# A table of electron affinity and band gap for films with (100) faces that contain hydrogen

What we had here were 7 films with (100) faces that contain hydrogen, and for each of them we calculated the electron affinity and band gap with PBE, using Quantum ESPRESSO 7.5.

| crystal | crystal structure | film | electron affinity (eV) | band gap (eV) |
|---|---|---|---|---|
| KAlHF3(100) | – | 7 Å, H at the surface | 1.6 | 5.6 |
| Na3HF2(100) | C2/m | 15.1 Å | 1.0 | 3.5 |
| CaH2(100) | Pnma | 5.9 Å | 2.3 | 3.2 |
| MgH2(100) | rutile | 6.8 Å | 2.7 | 3.2 |
| CaMgH4(100) | P2_1/m | 5.8 Å | 2.9 | 2.8 |
| Mg2Zn2HF7(100) | – | 13 Å, H at the surface | 3.9 | 2.3 |
| AlCuH4(100) | Cmmm | 5.9 Å | 4.1 | 0.6 |

For band gap, the range ran from 0.6 eV for AlCuH4(100) up to 5.6 eV for KAlHF3(100). We saw band gap run against electron affinity in the main, so that a larger electron affinity usually went with a smaller band gap. KAlHF3(100) and Na3HF2(100) were among the cases that broke the trend. With 1.6 eV, KAlHF3(100) had an electron affinity that was larger than the 1.0 eV of Na3HF2(100), and still its band gap of 5.6 eV was larger than the 3.5 eV of Na3HF2(100). Among the 3 crystals that contain fluorine, the average band gap was 3.8 eV, against 2.5 eV among all the others.